### Mean nearest-neighbour distance, minimum direct gap and effective electron mass of crystals of two elements

Calculated mean nearest-neighbour distance, minimum direct gap and effective electron mass for 7 crystals of two elements (AM05, SIESTA).

```
crystal,mean nearest-neighbour distance (Å),minimum direct gap (eV),electron mass (mₑ)
Na2Te (antifluorite),3.16,2.1,0.22
CsF (rock salt),3.02,5.8,0.41
AgBr (rock salt),2.86,2.8,0.20
RbF (rock salt),2.82,5.7,0.47
AlSb (wurtzite),2.68,1.1,0.15
AlP (wurtzite),2.38,2.3,0.32
GaN (wurtzite),1.95,1.9,0.16
```

Range of minimum direct gap: from 1.1 eV for AlSb up to 5.8 eV for CsF. In crystals whose minimum direct gap is larger, the effective electron mass is mostly larger. Against the trend, CsF has an effective electron mass of 0.41 mₑ, smaller than the 0.47 mₑ of RbF, even though its minimum direct gap of 5.8 eV is larger than the 5.7 eV of RbF. Averaged over the 3 crystals that have the rock-salt structure, the minimum direct gap is 4.8 eV. The remaining crystals average 1.9 eV.